For 15 films that contain oxygen, the electron affinity, surface energy and ionisation energy were calculated with vdW-DF-cx using SIESTA, and the results are given below.

| crystal | crystal structure | film | electron affinity (eV) | surface energy (J/m²) | ionisation energy (eV) |
|---|---|---|---|---|---|
| GeO2(100) | P4_32_12 | 10.0 Å | 5.52 | 0.592 | 8.367 |
| TiSiO4(010) | Cmmm | 12.6 Å | 6.60 | 1.391 | 7.667 |
| SiGeO4(010) | Cmmm | 9.3 Å | 5.99 | 1.537 | 7.559 |
| TiO2(100) | C2/m | 17.6 Å | 4.71 | 0.977 | 7.456 |
| ZnWO4(010) | P2/c | 5.8 Å | 3.95 | 0.644 | 7.392 |
| SnO2(001) | rutile | 4.8 Å | 5.96 | 2.195 | 6.177 |
| HfO2(100) | P4_2/nmc | 7.1 Å | 2.09 | 1.460 | 5.816 |
| KCaCO3F(11-20) | P-6m2 | 12.9 Å | 1.34 | 0.636 | 5.693 |
| Ta2O5(010) | Cmmm | 13.0 Å | 4.65 | 0.927 | 5.500 |
| MgO(001) | rock salt | 10.5 Å | 1.22 | 1.277 | 5.053 |
| ZnO(001) | rock salt | 6.4 Å | 3.88 | 1.197 | 4.872 |
| Al2CuAgO4(11-20) | P-6m2 | 7.3 Å | 3.71 | 1.800 | 4.823 |
| InCuO2(11-20) | R3m | 7.0 Å | 4.55 | 0.980 | 4.632 |
| Li2O(111) | antifluorite | 13.4 Å | 0.43 | 0.757 | 3.804 |
| ZrO2(010) | P2_1/c | 5.2 Å | 1.30 | 2.676 | 3.687 |

A higher ionisation energy generally went together with a larger electron affinity. KCaCO3F(11-20) and InCuO2(11-20) did not follow this tendency. KCaCO3F(11-20) had the higher ionisation energy of the two (5.693 eV against 4.632 eV), but its electron affinity of 1.34 eV was smaller than the 4.55 eV of InCuO2(11-20). Of all entries, the ionisation energy of GeO2(100) was highest (8.367 eV), and that of ZrO2(010) was lowest (3.687 eV).